Calculations with LDA in SIESTA 5.4.2 supply the density of states near the Fermi level, Fermi velocity, degree of spin polarisation near the Fermi level and net spin moment per atom of the 12 crystals of space group P4/mmm gathered in the following table.

```
crystal  DOS within 0.2 eV of the Fermi level (states/eV per atom)  mean Fermi velocity (×10⁵ m/s)  degree of spin polarisation (%)  net moment per atom (μB)
MnAl2                                                          0.8                            3.12                            32.23                      0.11
HfTa2Fe                                                        0.8                            3.71                             0.45                      0.11
In2CoNi                                                        0.6                            4.16                             5.37                      0.12
CaCrO2                                                         0.7                            2.94                            53.56                      0.44
TiCrCN                                                         0.7                            3.20                            45.86                      0.45
Co2NiSn                                                        1.4                            1.52                            63.02                      0.49
TiCrN2                                                         0.5                            4.09                            25.60                      0.55
ScCrGa2                                                        0.8                            2.88                            12.08                      0.61
MnSn2                                                          0.8                            4.47                             6.09                      0.93
MnZnS2                                                         0.4                            5.48                            28.72                      1.02
MnGa                                                           0.5                            4.94                            28.26                      1.15
Mn2FeNi                                                        1.3                            2.08                            14.92                      1.68
```

Of the crystals listed, MnZnS2 has the highest Fermi velocity, 5.48 ×10⁵ m/s, and Co2NiSn the lowest, 1.52 ×10⁵ m/s. As a rule, the Fermi velocity tends to be lower where the density of states near the Fermi level is higher. An exception appears with HfTa2Fe and CaCrO2. Although HfTa2Fe has the higher density of states near the Fermi level (0.8 states/eV per atom against 0.7 states/eV per atom), its Fermi velocity of 3.71 ×10⁵ m/s is higher than the 2.94 ×10⁵ m/s of CaCrO2. On average, the Fermi velocity is 2.59 ×10⁵ m/s for the 3 crystals that contain nickel, against 3.87 ×10⁵ m/s for the rest.